For this exercise, the band gaps of 7 crystals that contain sodium were calculated with rSCAN, using VASP, and collected in the table below. The structures used here had first been relaxed with a different method, r2SCAN. Only the mean atomic mass was independent of the calculations, being fixed by the formula of each crystal.

| crystal | structure | mean atomic mass (u) | band gap (eV) |
|---|---|---|---|
| NaBiTe2 | P4/mmm | 121.8 | 0.00 |
| NaBiSe2 | P4/mmm | 97.5 | 0.00 |
| NaBiS2 | P4/mmm | 74.0 | 0.00 |
| Cs2NaYCl6 | P4/mmm | 59.0 | 2.92 |
| Cs2NaYCl6 | Fm-3m | 59.0 | 5.61 |
| K5NaS3 | P-62m | 35.0 | 1.84 |
| Na2SO4 | Fddd | 20.3 | 5.97 |

We split the table into the 3 crystals that contain bismuth and the others. The mean band gap was 0.00 eV for the first group and 4.08 eV for the second. On the whole, the mean atomic mass was lower where the band gap was larger. Comparing Cs2NaYCl6 (Fm-3m) with K5NaS3 gave a counterexample. The band gap of Cs2NaYCl6 (Fm-3m), 5.61 eV, was larger than that of K5NaS3, 1.84 eV, whereas its mean atomic mass, 59.0 u, was higher than the 35.0 u found for K5NaS3.